For 8 crystals of space group P4mm, the elastic constant C13, volume per atom and elastic constant C11 were calculated with PET-MAD-S 1.6, using UPET 0.3.1. The results are gathered in the table below.

<table>
<tr><th>crystal</th><th>C13 (GPa)</th><th>volume per atom (Å³)</th><th>C11 (GPa)</th></tr>
<tr><td>BaSrCu2S2F2</td><td>50.97</td><td>17.835</td><td>119.1</td></tr>
<tr><td>Cu2Hg3Pt3</td><td>93.38</td><td>16.733</td><td>154.5</td></tr>
<tr><td>AgAu3PtIr</td><td>122.45</td><td>16.611</td><td>229.5</td></tr>
<tr><td>Au3PtIr2</td><td>136.51</td><td>16.095</td><td>292.6</td></tr>
<tr><td>Ti2Al10W3Mo</td><td>80.83</td><td>15.228</td><td>143.4</td></tr>
<tr><td>V3InCu3Pd</td><td>123.23</td><td>13.786</td><td>184.0</td></tr>
<tr><td>ZrHfN2</td><td>80.71</td><td>11.897</td><td>385.1</td></tr>
<tr><td>Nb2Si2CN</td><td>149.83</td><td>11.589</td><td>349.6</td></tr>
</table>

The elastic constant C11 ranges from 119.1 GPa for BaSrCu2S2F2 to 385.1 GPa for ZrHfN2. Crystals with a higher elastic constant C11 tend to have a smaller volume per atom.

An exception is AgAu3PtIr. Its elastic constant C11 (229.5 GPa) is higher than that of Ti2Al10W3Mo (143.4 GPa), while its volume per atom (16.611 Å³) is larger than that of Ti2Al10W3Mo (15.228 Å³). The tendency does not hold for Au3PtIr2 and V3InCu3Pd either. Of the two, Au3PtIr2 has the higher elastic constant C11, 292.6 GPa against 184.0 GPa for V3InCu3Pd, while its volume per atom, 16.095 Å³, is larger than the 13.786 Å³ found for V3InCu3Pd.